Below are 8 crystals that contain praseodymium. Their net spin moments per atom were calculated with PBEsol. The program was FLEUR. These calculations start from structures relaxed with PBE. Unlike the other values, the mean atomic mass is fixed by the formula.

```
crystal   structure  mean atomic mass (u)  net moment per atom (μB)
PrYH6        P4/mmm                 29.48                     0.263
PrAg2Si2     I4/mmm                 82.56                     0.429
PrNi2Sb2     I4/mmm                100.36                     0.449
PrMgCd2     Heusler                 97.51                     0.583
PrCd3         Fm-3m                119.53                     0.597
PrMg3         Fm-3m                 53.46                     0.602
PrMg2Cd     Heusler                 75.48                     0.610
Pr2O3         P-3m1                 65.96                     0.800
```

No crystal in the table has a net spin moment per atom above that of Pr2O3, which is 0.800 μB. No crystal has one below that of PrYH6, which is 0.263 μB. Compare the net spin moment per atom with the mean atomic mass. No clear pattern appears.